Each row is one of 6 single layers. The effective electron mass and effective hole mass come from calculations with LDA. The program was FLEUR. The geometries come from an earlier relaxation with PBEsol.

| crystal | electron mass (mₑ) | hole mass (mₑ) |
|---|---|---|
| GeSnBi4Te8 | 0.10 | 0.56 |
| GeSnBi4Se8 | 0.11 | 0.46 |
| GeSnBi4S8 | 0.15 | 0.72 |
| GeS | 0.17 | 0.18 |
| As | 0.38 | 0.07 |
| ZrSn2S6 | 0.60 | 0.32 |

Of all the crystals here, GeSnBi4S8 has the largest effective hole mass: 0.72 mₑ. At the other end sits As, with 0.07 mₑ. Compare the effective hole mass with the effective electron mass. In most cases the crystal whose effective hole mass is larger has the smaller effective electron mass. GeSnBi4S8 and GeSnBi4Te8 break the pattern. With 0.72 mₑ against 0.56 mₑ, GeSnBi4S8 has the larger effective hole mass. Its effective electron mass of 0.15 mₑ is larger than the 0.10 mₑ of GeSnBi4Te8.